Crystals of three elements compared by minimum direct gaps

Calculations with HSE06@PBE in GPAW give the minimum direct gaps of the 10 crystals of three elements collected in the table. The crystal structures had been relaxed beforehand with another method, PBEsol. The column for mean atomic mass is included for comparison. It is fixed by the formula rather than obtained from the calculations.

```
crystal            mean atomic mass (u)  minimum direct gap (eV)
SrCdF4 (P4/mmm)                      46                    6.356
Y2SO2 (P-3m1)                        48                    4.444
YNbO4 (P-4m2)                        41                    4.133
SiGeS4 (I-4)                         38                    3.728
BC2N (P222_1)                        12                    3.392
K2PdF4 (P4/mmm)                      37                    3.377
Mg2SeS (P4/mmm)                      40                    3.260
NaNbO2 (P6_3/mmc)                    37                    2.539
Si2P2O (Cmc2_1)                      27                    2.268
Si4SnC5 (Imm2)                       29                    1.845
```

By and large, minimum direct gap and mean atomic mass rise together in this table, with a larger minimum direct gap usually meaning a higher mean atomic mass. An exception is BC2N: its minimum direct gap is larger than that of NaNbO2 (3.392 eV against 2.539 eV), yet its mean atomic mass is lower (12 u against 37 u).